For 10 crystals that contain aluminium, the minimum direct gaps shown below come from calculations with HSE03, run in VASP 6.6.1. The atoms sit where a prior relaxation with PBEsol placed them. Of all the numbers in the table, only the mean atomic mass is fixed by the formula instead of calculated.

| crystal | structure | mean atomic mass (u) | minimum direct gap (eV) |
|---|---|---|---|
| AlInSbP | Pmm2 | 73.63 | 0.77 |
| AlIn2Sb3 | Cc | 103.65 | 0.86 |
| Al4Sb3P | P-4m2 | 63.02 | 1.27 |
| Al2PN | Pmc2_1 | 24.74 | 1.31 |
| YAlN2 | P4/mmm | 35.98 | 1.34 |
| AlSb | zinc blende | 74.37 | 2.14 |
| Y2AlN3 | P-3m1 | 41.14 | 2.34 |
| Al4GaP5 | R3m | 33.25 | 2.90 |
| NbAlO4 | Pnc2 | 30.65 | 4.61 |
| ScAlO3 | R32 | 23.99 | 6.21 |

ScAlO3 tops the list for minimum direct gap with 6.21 eV, while AlInSbP comes last with 0.77 eV. By and large, the higher the mean atomic mass, the smaller the minimum direct gap. The tendency has exceptions, among them Y2AlN3 and Al2PN. Although the mean atomic mass of Y2AlN3 is higher, at 41.14 u against 24.74 u, its minimum direct gap is larger: 2.34 eV against 1.31 eV.